## Calculated surface energy, ionisation energy and band gap of films with (100) faces that contain nitrogen

I calculated the surface energy, ionisation energy and band gap of 6 films with (100) faces that contain nitrogen with PBEsol, using VASP, and collected the results in the table below.

| crystal | crystal structure | film | surface energy (J/m²) | ionisation energy (eV) | band gap (eV) |
|---|---|---|---|---|---|
| Sc3AlN4(100) | I4/mmm | 4.4 Å | 1.18 | 3.5 | 0.813 |
| Al2GaInN4(100) | I-4 | 9.1 Å | 2.62 | 4.8 | 0.450 |
| AlIn2N3(100) | Cmc2_1 | 15.3 Å | 1.62 | 5.3 | 0.862 |
| In2PN(100) | Pmn2_1 | 3.8 Å | 0.66 | 5.5 | 1.539 |
| LiSiNO(100) | Pca2_1 | 13.0 Å | 1.69 | 6.0 | 3.625 |
| AlGa2N3(100) | Cmc2_1 | 14.2 Å | 1.90 | 6.0 | 2.359 |

Of all the crystals here, LiSiNO(100) has the largest band gap (3.625 eV) and Al2GaInN4(100) the smallest band gap (0.450 eV). Crystals with a higher ionisation energy mostly have a larger band gap as well. This does not hold for Al2GaInN4(100) and Sc3AlN4(100): Al2GaInN4(100) has the higher ionisation energy of the two, 4.8 eV against 3.5 eV, and still the smaller band gap, 0.450 eV against 0.813 eV. The mean band gap comes to 0.950 eV over the 3 crystals that contain indium, and to 2.266 eV over all others.